Table 1 gives calculated values of band gap and formation energy for 7 crystals of space group C2 that contain nitrogen. The calculations used r2SCAN and were run in the unnamed code. The mean atomic mass is not a calculated result. It follows directly from the chemical formula.

\begin{tabular}{lrrr}
\hline
crystal & mean atomic mass (u) & band gap (eV) & formation energy (eV/atom) \\
\hline
YSc4InN6 & 39.0 & 1.1 & -1.7370 \\
YSc4GaN6 & 35.2 & 0.9 & -1.7359 \\
YSc4AlN6 & 31.6 & 0.7 & -1.9038 \\
YScN2 & 40.5 & 0.5 & -2.0220 \\
TiMoN & 52.6 & 0.0 & -0.9201 \\
HfNbCN & 74.4 & 0.0 & -1.2718 \\
Zr2Hf4C5N & 80.9 & 0.0 & -1.2916 \\
\hline
\end{tabular}

Where the band gap is larger, the mean atomic mass is usually lower. A counterexample is found in YSc4InN6 and YSc4AlN6. With 1.1 eV against 0.7 eV, YSc4InN6 has the larger band gap. With 39.0 u against 31.6 u, its mean atomic mass is still higher than that of YSc4AlN6. A single element is replaced by the next one down its group in the series YSc4AlN6 0.7 eV, YSc4GaN6 0.9 eV, YSc4InN6 1.1 eV. Each replacement raises the band gap. The mean band gap is 0.8 eV over the 4 crystals that contain yttrium. Over all other crystals it is 0.0 eV.